### Point defects in crystals that contain germanium: distance to the site's neighbours and change in volume per atom

The distance to the site's neighbours and change in volume per atom given here for 8 point defects in crystals that contain germanium are computed values. They come from PET-OMat-S calculations carried out with UPET.

| crystal | crystal structure | defect | mean distance to neighbours (Å) | change in volume (%) |
|---|---|---|---|---|
| Ni4Si3Ge | R3 | 25% Fe | 2.595 | -2.1 |
| Ge | diamond | Pt-doped, cell of 32 atoms | 2.442 | -0.1 |
| Ge5Sn3 | P3m1 | 5.56% In | 2.654 | 0.0 |
| Si3Ge2Sn | P3m1 | 12.5% As | 2.529 | 0.4 |
| Co4SiGe | Pmc2_1 | 12.5% Fe | 2.562 | 0.6 |
| Si7Ge | Cm | 3.57% Al | 2.445 | 1.1 |
| TiGeO4 | Cmmm | Nb-doped, cell of 24 atoms | 2.015 | 2.2 |
| Zr2TiGeO8 | Pmmm | 25% La | 2.325 | 5.3 |

The distance to the site's neighbours generally decreases with increasing change in volume per atom. This holds for most, though not necessarily all, of the crystals. An example against the trend is Co4SiGe with 12.5% Fe. Its change in volume per atom of 0.6 % exceeds the -0.1 % of Pt-doped Ge. Its distance to the site's neighbours of 2.562 Å is nonetheless larger than that of Pt-doped Ge, which is 2.442 Å. The distance to the site's neighbours of Ge5Sn3 with 5.56% In is the largest in this set, at 2.654 Å. At the other end, Nb-doped TiGeO4 has a distance to the site's neighbours of 2.015 Å.